For 6 crystals of space group Cc, band gaps were computed. The method was GLLB-SC, and the program was GPAW. The table shows the results. These calculations start from structures relaxed with another method, r2SCAN. The column for mean atomic mass is not a result of the calculations. It is taken from the formula.

| crystal | band gap (eV) | mean atomic mass (u) |
|---|---|---|
| Si5GeN8 | 6.58 | 23 |
| AlB2N3 | 5.98 | 15 |
| Ge2SiN4 | 4.29 | 33 |
| AlGaS3 | 4.06 | 39 |
| ZnInSiN3 | 2.81 | 42 |
| Cu2SiSe3 | 1.31 | 65 |

Sorted by mean atomic mass, the crystals show a mostly falling band gap. A crystal with a higher mean atomic mass usually has a smaller band gap. Si5GeN8 does not follow this. Its mean atomic mass is higher than that of AlB2N3, 23 u against 15 u. Yet its band gap is larger: 6.58 eV against 5.98 eV. Si5GeN8 has the largest band gap in the table, 6.58 eV. The smallest band gap belongs to Cu2SiSe3, with 1.31 eV.